**Computed volume per atom, band gap, shortest interatomic distance and density of selected crystals of space group P6_422**

The following 6 crystals of space group P6_422 were calculated with PBE, using the unnamed code. For each crystal the table shows the volume per atom, band gap, shortest interatomic distance and density. One should expect band gaps from PBE to be smaller than measured band gaps.

```
crystal  volume per atom (Å³)  band gap (eV)  shortest distance (Å)  density (g/cm³)
NbSi2                    14.7           0.00                  2.575             5.60
BeS                      13.4           2.67                  2.162             2.54
BP                       10.9           0.00                  2.012             3.19
AlP                      18.6           0.95                  2.409             2.59
VSi2                     12.8           0.00                  2.482             4.64
GaN                      10.8           1.20                  2.010             6.47
```

Crystals with a larger volume per atom mostly have a larger shortest interatomic distance as well, though this is a tendency and not a strict rule. Compare BeS with VSi2. Although BeS has the larger volume per atom (13.4 Å³ versus 12.8 Å³), its shortest interatomic distance of 2.162 Å is smaller than the 2.482 Å of VSi2.